Films with (001) faces: ionisation energy, surface energy relative to the bulk and H2 and band gap

The ionisation energy, surface energy relative to the bulk and H2 and band gap given here for 6 films with (001) faces are computed values. They come from PBE calculations carried out with GPAW.

| crystal | crystal structure | film | ionisation energy (eV) | surface energy against bulk and H2 (J/m²) | band gap (eV) |
|---|---|---|---|---|---|
| Ge(001) | P4_32_12 | 9.0 Å, H-capped | 5.136 | 0.5 | 1.32 |
| Sn(001) | diamond | 8.3 Å, H-capped | 5.046 | 0.6 | 0.77 |
| SiGe(001) | Pnma | 3.4 Å, H-capped | 4.840 | 0.2 | 1.43 |
| Si3Ge(001) | C2/m | 13.4 Å, H-capped | 4.737 | 0.5 | 1.00 |
| Si2Ge(001) | C2/m | 22.5 Å, H-capped | 4.361 | 0.4 | 0.54 |
| Si(001) | Ia-3 | 10.0 Å, H-capped | 4.294 | 0.1 | 0.42 |

Sorting by band gap roughly sorts the crystals by ionisation energy as well. Where the band gap is larger, the ionisation energy is usually higher. SiGe(001) and Ge(001) run against this trend. SiGe(001) has the larger band gap (1.43 eV against 1.32 eV). Yet its ionisation energy is lower, at 4.840 eV against 5.136 eV. Of all crystals listed, Ge(001) has the highest ionisation energy (5.136 eV). Si(001) has the lowest ionisation energy (4.294 eV).